Point defects in crystals that contain silicon and their gap between filled and empty levels, outward shift of the neighbours and maximum shift of a host atom

All entries are calculated values: the gap between filled and empty levels, outward shift of the neighbours and maximum shift of a host atom of 9 point defects in crystals that contain silicon, computed with PBE using Quantum ESPRESSO.

```
crystal,crystal structure,defect,gap between filled and empty levels (eV),mean outward shift of neighbours (Å),max. shift of a host atom (Å)
SiGe2,P3m1,"Si vacancy (site 1 of 2), cell of 23 atoms",0.00,-0.127,0.50
SiGe5N8,Pm,"N vacancy (site 1 of 8), cell of 27 atoms",0.00,-0.114,0.27
SiSn3,P-4m2,"Si-on-Sn antisite (next to 4 Sn), cell of 32 atoms",0.00,-0.175,0.18
Mg4SiGe,P4/mmm,"Mg-on-Si antisite, cell of 24 atoms",0.00,0.082,0.08
SiSn7,P-43m,"Si vacancy, cell of 31 atoms",0.00,-0.515,0.52
TiSi3O8,C2/m,"O vacancy (site 2 of 3), cell of 35 atoms",0.74,-0.025,0.07
Si2GeSn3N8,Pm,"Ge-on-Sn antisite (site 3 of 3), cell of 28 atoms",1.12,-0.154,0.20
SiC,wurtzite,"C-on-Si antisite, cell of 36 atoms",2.25,-0.208,0.21
HfTiSi2O8,I-4m2,"Ti-on-Si antisite (site 2 of 2), cell of 36 atoms",2.53,0.136,0.16
```

Maximum shift of a host atom and outward shift of the neighbours are negatively correlated in this set: crystals whose maximum shift of a host atom is larger mostly have a smaller outward shift of the neighbours. Compared with the Si-on-Sn antisite in SiSn3, the N vacancy in SiGe5N8 combines a larger maximum shift of a host atom (0.27 Å versus 0.18 Å) with a larger outward shift of the neighbours (-0.114 Å versus -0.175 Å), contrary to the tendency stated above. Likewise, the Si vacancy in SiGe2 combines a larger maximum shift of a host atom than the C-on-Si antisite in SiC (0.50 Å versus 0.21 Å) with a larger outward shift of the neighbours (-0.127 Å versus -0.208 Å). With 0.52 Å, the Si vacancy in SiSn7 has the largest maximum shift of a host atom of all entries, whereas the maximum shift of a host atom of the O vacancy in TiSi3O8, 0.07 Å, is the smallest.